Below are the density of states near the Fermi level and degree of spin polarisation near the Fermi level of 8 crystals that contain silver. None of these numbers are measured. They come from rSCAN calculations done in VASP. Before these calculations, the structures had been relaxed with a different method, PBE. The mean atomic mass column comes from the chemical formula alone, not from the calculations.

| crystal | structure | DOS within 0.2 eV of the Fermi level (states/eV per atom) | mean atomic mass (u) | degree of spin polarisation (%) |
|---|---|---|---|---|
| Co2NiAg | P4/mmm | 1.0 | 71 | 75.1 |
| LiNd2AgBi4 | P-4m2 | 0.9 | 155 | 58.3 |
| CoAg | R-3m | 0.5 | 83 | 53.1 |
| NiAgPt2 | P4/mmm | 0.8 | 139 | 42.4 |
| TiAlCoAg | P4mm | 0.7 | 60 | 40.9 |
| CoAg3 | P-6m2 | 0.4 | 96 | 40.3 |
| AlCo2Ag2As | P3m1 | 0.5 | 73 | 38.4 |
| Mn2NiAg | P4/mmm | 0.4 | 69 | 27.0 |

- The density of states near the Fermi level and the degree of spin polarisation near the Fermi level broadly move together here. A higher density of states near the Fermi level usually means a higher degree of spin polarisation near the Fermi level, though not in every case.
- The trend does not hold everywhere. TiAlCoAg has a higher density of states near the Fermi level than CoAg (0.7 states/eV per atom vs. 0.5 states/eV per atom), and still its degree of spin polarisation near the Fermi level (40.9 %) is lower than that of CoAg (53.1 %).
- Co2NiAg has the highest degree of spin polarisation near the Fermi level, at 75.1 %, while Mn2NiAg has the lowest, at 27.0 %.